**Work function and density of states near the Fermi level of films that contain niobium**

For 6 films that contain niobium, optB88-vdW calculations in VASP yield the work function and density of states near the Fermi level shown in the table. We relax all structures with PBEsol before these calculations.

<table>
<tr><th>crystal</th><th>crystal structure</th><th>film</th><th>work function (eV)</th><th>DOS within 0.2 eV of the Fermi level (states/eV per atom)</th></tr>
<tr><td>Ta2NbC3(100)</td><td>C2/m</td><td>20.0 Å</td><td>3.9</td><td>0.278</td></tr>
<tr><td>Ta3Nb2C5(001)</td><td>–</td><td>11 Å, Nb at the surface</td><td>3.9</td><td>0.343</td></tr>
<tr><td>NbN(11-20)</td><td>WC type</td><td>8.8 Å</td><td>4.4</td><td>0.571</td></tr>
<tr><td>NbAl3(100)</td><td>I4/mmm</td><td>7.6 Å</td><td>4.5</td><td>0.626</td></tr>
<tr><td>Nb2AsP(010)</td><td>Imm2</td><td>6.8 Å</td><td>4.8</td><td>0.646</td></tr>
<tr><td>NbO(110)</td><td>–</td><td>8 Å, Nb at the surface</td><td>3.7</td><td>0.707</td></tr>
</table>

At 0.707 states/eV per atom, the density of states near the Fermi level of NbO(110) is the highest in the set. Ta2NbC3(100) has the lowest, 0.278 states/eV per atom. The work function gives no useful indication of the density of states near the Fermi level here.